This entry holds the formation energy, volume per atom and band gap of 9 crystals of four elements, as calculated with r2SCAN in VASP 6.6.1.

| crystal | structure | formation energy (eV/atom) | volume per atom (Å³) | band gap (eV) |
|---|---|---|---|---|
| LuYCl5F | I4mm | -2.8064 | 32.19 | 4.5 |
| NbWMoC3 | P3m1 | -0.1306 | 10.68 | 0.0 |
| CdPbTeS | R3m | -0.5261 | 27.21 | 0.5 |
| Ni2PtRuSi4 | Pm | -0.5698 | 13.18 | 0.0 |
| TiSiGe2O8 | Pmmn | -2.4526 | 9.23 | 2.2 |
| La3BiCl4O4 | I4mm | -3.0284 | 19.41 | 4.4 |
| MgHgGe2As4 | I-4 | -0.1853 | 24.98 | 0.3 |
| MgCd2HgS4 | P3m1 | -0.8558 | 24.91 | 1.2 |
| Ta4Fe4BiSb3 | P-43m | -0.0781 | 17.53 | 1.0 |

In most pairs of crystals, the one with the higher formation energy has the smaller band gap. Ta4Fe4BiSb3 and Ni2PtRuSi4 go against this tendency. Ta4Fe4BiSb3 has the higher formation energy (-0.0781 eV/atom against -0.5698 eV/atom), yet its band gap is larger (1.0 eV against 0.0 eV).